**Table of density of states near the Fermi level and maximum atomic spin moment for point defects in crystals that contain iron**

Below are 12 point defects in crystals that contain iron. Their density of states near the Fermi level and maximum atomic spin moment come from calculations with LDA in SIESTA. The relaxation of the structures was done beforehand, with PBE.

```json
[
  {"crystal": "FeCuIr4Se8", "crystal structure": "F-43m", "defect": "Fe-on-Ir antisite, cell of 28 atoms", "DOS within 0.4 eV of the Fermi level (states/eV per atom)": 0.599, "max. spin moment of an atom (μB)": 3.2},
  {"crystal": "GeFe2O4", "crystal structure": "spinel", "defect": "Ag-doped, cell of 28 atoms", "DOS within 0.4 eV of the Fermi level (states/eV per atom)": 0.612, "max. spin moment of an atom (μB)": 3.7},
  {"crystal": "SrFeO2", "crystal structure": "P4/mmm", "defect": "25% P", "DOS within 0.4 eV of the Fermi level (states/eV per atom)": 0.690, "max. spin moment of an atom (μB)": 2.4},
  {"crystal": "CsFeSe2", "crystal structure": "Immm", "defect": "Se vacancy (2-fold site), cell of 31 atoms", "DOS within 0.4 eV of the Fermi level (states/eV per atom)": 0.715, "max. spin moment of an atom (μB)": 3.0},
  {"crystal": "Ti2FeCo", "crystal structure": "P4/mmm", "defect": "25% Mn", "DOS within 0.4 eV of the Fermi level (states/eV per atom)": 0.721, "max. spin moment of an atom (μB)": 0.0},
  {"crystal": "FeReAs", "crystal structure": "P-62m", "defect": "16.7% Ni", "DOS within 0.4 eV of the Fermi level (states/eV per atom)": 0.816, "max. spin moment of an atom (μB)": 0.7},
  {"crystal": "MnFe2Ni7Pd2", "crystal structure": "Pm", "defect": "14.3% Al", "DOS within 0.4 eV of the Fermi level (states/eV per atom)": 0.886, "max. spin moment of an atom (μB)": 3.4},
  {"crystal": "Fe2NiPt", "crystal structure": "Cmmm", "defect": "25% Co", "DOS within 0.4 eV of the Fermi level (states/eV per atom)": 0.903, "max. spin moment of an atom (μB)": 2.7},
  {"crystal": "FePd3", "crystal structure": "Cu3Au type", "defect": "25% Mn", "DOS within 0.4 eV of the Fermi level (states/eV per atom)": 0.947, "max. spin moment of an atom (μB)": 4.0},
  {"crystal": "MnFeNi2", "crystal structure": "P4/mmm", "defect": "25% Cu", "DOS within 0.4 eV of the Fermi level (states/eV per atom)": 1.070, "max. spin moment of an atom (μB)": 3.1},
  {"crystal": "Fe", "crystal structure": "Fmmm", "defect": "Ru-doped, −1.2% biaxial strain in the (110) plane, cell of 32 atoms", "DOS within 0.4 eV of the Fermi level (states/eV per atom)": 1.398, "max. spin moment of an atom (μB)": 1.4},
  {"crystal": "Fe2Ni3", "crystal structure": "R-3m", "defect": "16.7% Mn", "DOS within 0.4 eV of the Fermi level (states/eV per atom)": 1.422, "max. spin moment of an atom (μB)": 2.5}
]
```

For these crystals, the maximum atomic spin moment does not follow the density of states near the Fermi level in any clear way.